This table holds calculated band gap and formation energy of 14 crystals that contain lutetium. Method: PBEsol, program: VASP 6.6.1.

| crystal | structure | band gap (eV) | formation energy (eV/atom) |
|---|---|---|---|
| LuAgTe2 | I4/mcm | 0.00 | −0.5451 |
| Lu2HfB6 | R-3m | 0.00 | −0.8583 |
| Lu6ZnGeC2 | P4/mmm | 0.00 | −0.5140 |
| LuYO3 | P6_3/mmc | 3.07 | −3.5896 |
| LuAu4 | I4/m | 0.00 | −0.5999 |
| Lu2YScO6 | P4/mmm | 0.60 | −2.7746 |
| LuPtBi | P4_2/mmc | 0.00 | −0.7177 |
| LuGaO3 | P6_3cm | 2.73 | −2.8239 |
| KLuCdH6 | P3m1 | 0.62 | −0.0854 |
| LuGaO3 | cubic perovskite | 2.97 | −2.4251 |
| LuYF6 | Fm-3m | 6.42 | −4.0636 |
| Lu2HgO4 | I4/mmm | 0.00 | −1.7983 |
| LuTe | WC type | 0.00 | −1.1784 |
| LuYO3 | cubic perovskite | 0.82 | −2.8610 |

- The highest formation energy belongs to KLuCdH6 (−0.0854 eV/atom), the lowest to LuYF6 (−4.0636 eV/atom).
- The band gap and the formation energy tend to move in opposite directions: a larger band gap mostly comes with a lower formation energy.
- Compare KLuCdH6 and Lu2HfB6: the band gap is larger for KLuCdH6 (0.62 eV, against 0.00 eV), but the formation energy is higher (−0.0854 eV/atom, against −0.8583 eV/atom).